# Calculated maximum shift of a host atom and density of states near the Fermi level for point defects in crystals that contain sulfur

The table below lists the maximum shift of a host atom and density of states near the Fermi level of 13 point defects in crystals that contain sulfur, calculated with PBE+D3(BJ) in the unnamed plane-wave code.

| crystal | crystal structure | defect | max. shift of a host atom (Å) | DOS within 0.4 eV of the Fermi level (states/eV per atom) |
|---|---|---|---|---|
| Hf2TeSe2S | Pm | S-on-Te antisite, cell of 24 atoms | 0.068 | 0.1 |
| Hf3Sn3Te4Se2S6 | P3 | S-on-Se antisite (next to 3 Hf), cell of 36 atoms | 0.028 | 0.2 |
| Sn2TeSeS2 | P3m1 | Sn vacancy (site 4 of 4), cell of 35 atoms | 1.156 | 0.2 |
| Pt3Se4S2 | P-3m1 | Pt-on-Se antisite (site 2 of 2), cell of 36 atoms | 0.146 | 0.2 |
| TaPt3Se6S2 | Pm | Pt vacancy (next to 2 S, 4 Se and 2 Ta), cell of 35 atoms | 0.543 | 0.3 |
| VMoS4 | P-6m2 | V vacancy, cell of 23 atoms | 0.089 | 0.3 |
| TaMo3Se2S6 | Imm2 | S vacancy (next to 3 Mo), cell of 23 atoms | 0.043 | 0.3 |
| NbSnS4 | P2/m | S interstitial, cell of 25 atoms | 1.004 | 0.3 |
| VMoTe2S2 | P3m1 | V vacancy, cell of 23 atoms | 0.153 | 0.3 |
| WMo3Te7S | Pm | Te vacancy (site 4 of 7), cell of 47 atoms | 0.193 | 0.4 |
| TaWS4 | P-3m1 | S-on-W antisite, cell of 48 atoms | 0.122 | 0.4 |
| VWMo2S8 | Imm2 | S-on-Mo antisite, cell of 24 atoms | 0.125 | 0.4 |
| HfVS4 | C2/m | S vacancy (next to 2 Hf and 1 V), cell of 35 atoms | 0.392 | 0.4 |

The maximum shift of a host atom ranges from 0.028 Å for the S-on-Se antisite in Hf3Sn3Te4Se2S6 up to 1.156 Å for the Sn vacancy in Sn2TeSeS2. The density of states near the Fermi level does not follow the maximum shift of a host atom in any clear way here. Splitting the table helps here: 3 crystals contain tin, with a mean maximum shift of a host atom of 0.729 Å, against 0.187 Å for the others.